## Worked example: band gaps for crystals that contain gallium

Below are 10 crystals that contain gallium. Their band gaps were computed at the PBE+D2 level with Quantum ESPRESSO. All crystal structures had been optimized with PBE before the calculations. The mean atomic masses require no calculation. They are taken from the formulas.

| crystal | structure | mean atomic mass (u) | band gap (eV) |
|---|---|---|---|
| ScGaO3 | R-3 | 33 | 4.23 |
| AlGaIn2O6 | R3 | 42 | 1.93 |
| Sc2Al3GaN6 | C2/m | 27 | 1.75 |
| AlGaCu2O4 | P2/m | 36 | 1.27 |
| YSc2GaN4 | R3m | 38 | 0.57 |
| Y2GaInN4 | P-42m | 52 | 0.47 |
| GaIn2AsP2 | Imm2 | 73 | 0.32 |
| GaInSbP | P3m1 | 84 | 0.00 |
| GaIn3N4 | P6_3mc | 59 | 0.00 |
| AlGaIn2Sb4 | R3m | 102 | 0.00 |

Next we compare the band gap with the mean atomic mass. Crystals with a larger band gap mostly have a lower mean atomic mass. An exception to the trend: AlGaIn2O6 has a larger band gap than AlGaCu2O4 (1.93 eV against 1.27 eV), but a higher mean atomic mass (42 u against 36 u). Of the crystals in the table, 3 contain oxygen. Their average band gap is 2.48 eV. For the remaining crystals the average is 0.44 eV. The calculations describe the crystals, but not whether they can be made. Some of these crystals have never existed outside of calculations.